## Crystals that contain manganese compared by formation energy and net spin moment per atom

The table lists the formation energy and net spin moment per atom of 10 crystals that contain manganese, calculated with LDA in Quantum ESPRESSO. The column of mean atomic mass is taken from the formula alone.

| crystal | formation energy (eV/atom) | net moment per atom (μB) | mean atomic mass (u) |
|---|---|---|---|
| MnO (I-4m2) | -1.4042 | 0.000 | 35 |
| MnCr2O4 (I4_1md) | -1.9793 | 0.000 | 32 |
| TaMnGe4 (C2/m) | -0.1015 | 0.145 | 88 |
| Sr4ZrTiMn2O12 (I4/mmm) | -3.0958 | 0.300 | 40 |
| MnSe2 (Pa-3) | -0.3652 | 0.342 | 71 |
| MnGaSn (P4/nmm) | -0.0162 | 0.535 | 81 |
| MnAs (Pnma) | -0.2831 | 0.751 | 65 |
| Mn3FePt12 (P4/mmm) | -0.2260 | 1.046 | 160 |
| MnFe2Ni8Pt (Pmmm) | -0.0783 | 1.173 | 69 |
| MnZnTe2 (P-4m2) | 0.0080 | 1.222 | 94 |

In most pairs of crystals, the one with the larger net spin moment per atom also has the higher formation energy. Compare Sr4ZrTiMn2O12 and MnO: the net spin moment per atom is 0.300 μB against 0.000 μB, so larger for Sr4ZrTiMn2O12, but the formation energy of Sr4ZrTiMn2O12, -3.0958 eV/atom, is lower than the -1.4042 eV/atom of MnO. A further exception concerns MnSe2 and TaMnGe4. Although the net spin moment per atom of MnSe2 is larger (0.342 μB against 0.145 μB), its formation energy is lower (-0.3652 eV/atom against -0.1015 eV/atom).